# Crystals of space group I-42d: band gap, maximum zone-centre phonon frequency without LO shift, minimum optical phonon frequency and formation energy

Below are the band gap, maximum zone-centre phonon frequency without LO shift, minimum optical phonon frequency and formation energy of 12 crystals of space group I-42d, all calculated in the unnamed code at the PBEsol level.

```
crystal     band gap (eV)  max. phonon at Γ, no LO shift (cm⁻¹)  min. optical phonon at Γ (cm⁻¹)  formation energy (eV/atom)
ZnGeSb2             0.000                                222.05                               48                       0.027
ZnSnAs2             0.000                                238.57                               59                      -0.150
CdSiBi2             0.000                                295.89                               12                       0.251
Hf2AlPt2Sb          1.014                                300.63                               94                      -0.989
AlAgTe2             1.100                                311.35                               32                      -0.296
InAgS2              0.256                                311.94                               34                      -0.440
CdZnS2              1.430                                318.36                               63                      -0.732
AlAgSe2             1.075                                352.44                               25                      -0.573
CaSiAs2             0.676                                410.73                               57                      -0.569
AlAgS2              1.817                                434.75                               35                      -0.768
BeSnP2              0.793                                593.40                               98                      -0.235
WSiC2               0.000                                710.04                              -56                       0.443
```

The formation energy is highest for WSiC2, at 0.443 eV/atom, and lowest for Hf2AlPt2Sb, at -0.989 eV/atom. In most pairs of crystals, the one with the higher formation energy has the smaller band gap. AlAgTe2 goes against this: its formation energy is higher than that of Hf2AlPt2Sb (-0.296 eV/atom against -0.989 eV/atom), yet its band gap is larger (1.100 eV against 1.014 eV). Down one group (AlAgS2 -0.768 eV/atom, AlAgSe2 -0.573 eV/atom, AlAgTe2 -0.296 eV/atom), the formation energy increases at every step. Mean formation energy: 0.042 eV/atom for the 3 crystals that contain silicon, -0.462 eV/atom for the rest.

Imaginary phonon frequencies appear in the table with a negative sign. Where they occur, the structure is not stable in this form.